For 7 crystals of two elements, the table gives the elastic constant C33, effective electron mass and effective hole mass. These are calculated values, obtained with r2SCAN+D3(BJ) in GPAW.

| crystal | structure | C33 (GPa) | electron mass (mₑ) | hole mass (mₑ) |
|---|---|---|---|---|
| ZnSe | wurtzite | 133.80 | 0.133 | 0.3 |
| SiS2 | P4_2/nmc | 31.01 | 0.391 | 1.0 |
| HSe | P4_12_12 | 17.07 | 0.891 | 1.7 |
| CdS | wurtzite | 95.51 | 0.158 | 0.4 |
| HfSe2 | CdI2 type | 36.79 | 0.486 | 0.3 |
| HgI2 | P4_2/nmc | 14.68 | 0.218 | 0.5 |
| MgCl2 | CdI2 type | 27.91 | 0.377 | 1.2 |

The elastic constant C33 is highest for ZnSe, at 133.80 GPa, and lowest for HgI2, at 14.68 GPa. The elastic constant C33 and the effective hole mass tend to move in opposite directions: crystals with a higher elastic constant C33 usually have a smaller effective hole mass. MgCl2 and HgI2 go against the tendency. Although the elastic constant C33 of MgCl2 is higher (27.91 GPa versus 14.68 GPa), its effective hole mass is larger than that of HgI2 (1.2 mₑ versus 0.5 mₑ).